Each of the 6 crystals of the CsCl type that contain magnesium in the table was calculated with LDA using VASP, and the columns give their Poisson's ratio, mean nearest-neighbour distance and bulk modulus.

```
crystal,Poisson's ratio,mean nearest-neighbour distance (Å),bulk modulus (GPa)
MgTl,0.435,3.0939,44.21
MgHg,0.386,2.9398,63.44
MgAg,0.318,2.8054,81.95
MgRh,0.294,2.6431,141.24
MgSc,0.273,3.0441,55.72
LiMg,0.231,2.9086,28.76
```

The mean nearest-neighbour distance ranges from 2.6431 Å for MgRh to 3.0939 Å for MgTl. Crystals with a larger mean nearest-neighbour distance tend to have a lower bulk modulus, although the trend is not without exceptions. The trend does not hold for MgSc and LiMg. With 3.0441 Å, MgSc has the larger mean nearest-neighbour distance (against 2.9086 Å for LiMg), but its bulk modulus is higher: 55.72 GPa against 28.76 GPa.